The table below lists the density and bulk modulus of 11 crystals that contain indium, calculated with PBE in SIESTA 5.4.2. PBE typically overestimates volumes slightly, so its densities are slightly low.

```
crystal	density (g/cm³)	bulk modulus (GPa)
Lu2InN3 (I4/mmm)	10.3	164.77
InAg2Sn (Cmmm)	8.6	64.49
NaScInHg (P4/nmm)	6.9	48.68
YInN2 (R-3m)	6.9	152.14
InBi (zinc blende)	6.6	32.39
AlIn2Bi3 (P3m1)	6.4	33.67
La3InC (Pm-3m)	6.2	56.09
ScIn3O6 (R3)	6.1	151.50
Sc2Al2InN5 (R-3m)	5.1	202.38
Li2LaIn (Heusler)	4.8	40.67
AlInAs2 (R3m)	4.5	58.06
```

The bulk modulus did not follow the density in any clear way here. Although their densities were close, 6.2 g/cm³ for La3InC and 6.1 g/cm³ for ScIn3O6, the bulk modulus differed clearly: 56.09 GPa against 151.50 GPa.